For 15 crystals of four elements, the minimum direct gap, mean nearest-neighbour distance and formation energy were calculated with WC, using SIESTA, and the results are collected in the following table.

| crystal | structure | minimum direct gap (eV) | mean nearest-neighbour distance (Å) | formation energy (eV/atom) |
|---|---|---|---|---|
| Cs2GeSnI6 | P4/m | 0.237 | 3.170 | -1.23 |
| RbLiCu2Te2 | P-3m1 | 0.891 | 2.821 | -0.54 |
| Ga3SbAsP | Imm2 | 0.203 | 2.474 | -0.23 |
| Li2AuAsS4 | P-42m | 0.360 | 2.321 | -0.48 |
| SrZr2PbO6 | I-42m | 3.353 | 2.197 | -3.07 |
| SrZr2SnO6 | Cmmm | 2.368 | 2.187 | -3.10 |
| YTaPb2O6 | P4/mmm | 1.476 | 2.182 | -2.42 |
| ZrSnPb2O6 | Pmm2 | 2.534 | 2.127 | -2.03 |
| LaScAl2O6 | P3m1 | 2.966 | 2.092 | -3.02 |
| ZrTi2Pb3O9 | Pmm2 | 2.347 | 2.041 | -2.53 |
| Sc2AlBiO6 | R3 | 2.471 | 2.017 | -2.95 |
| HfZn2GeO6 | R3 | 3.021 | 1.952 | -2.16 |
| LiNb2HO6 | R3 | 3.060 | 1.746 | -2.33 |
| Sr2MgB2O6 | C2/m | 4.664 | 1.669 | -2.96 |
| BaSnB2O6 | R-3 | 3.866 | 1.589 | -2.44 |

Of the crystals listed, Cs2GeSnI6 has the largest mean nearest-neighbour distance, 3.170 Å, and BaSnB2O6 the smallest, 1.589 Å. On the whole, the crystals with the larger minimum direct gap are those with the smaller mean nearest-neighbour distance. Compare SrZr2PbO6 with ZrTi2Pb3O9. The minimum direct gap is larger for SrZr2PbO6 (3.353 eV, against 2.347 eV), while the mean nearest-neighbour distance of SrZr2PbO6 is larger (2.197 Å, against 2.041 Å).